This table brings together the formation energy, volume per atom and density of 8 crystals of space group C222 that contain boron. The numbers come from calculations with PBEsol in VASP 6.6.1. The mean atomic mass in the table is not a calculated result but follows directly from each formula.

| crystal | formation energy (eV/atom) | volume per atom (Å³) | mean atomic mass (u) | density (g/cm³) |
|---|---|---|---|---|
| Y2FeCo3B4 | −0.5991 | 11.552 | 45 | 6.522 |
| Y2Fe3CoB4 | −0.5301 | 11.758 | 45 | 6.320 |
| YCoNi3B | −0.4648 | 11.894 | 56 | 7.789 |
| Fe3CoB4 | −0.4372 | 7.753 | 34 | 7.221 |
| YCo2Ni2B | −0.4104 | 11.818 | 56 | 7.845 |
| B6SbAsP4 | −0.1593 | 12.833 | 32 | 4.156 |
| Ga4B2SbAsP4 | −0.0575 | 18.482 | 52 | 4.650 |
| InBSb2 | 0.5131 | 21.817 | 92 | 7.024 |

The volume per atom and the formation energy follow each other fairly well. A larger volume per atom usually means a higher formation energy. Not every crystal fits, though. Y2Fe3CoB4 has a volume per atom of 11.758 Å³ against 7.753 Å³ for Fe3CoB4, but its formation energy, at −0.5301 eV/atom, is lower than the −0.4372 eV/atom of Fe3CoB4. Of all the crystals, 3 contain antimony. Their mean formation energy is 0.0988 eV/atom, against −0.4883 eV/atom for the remaining ones.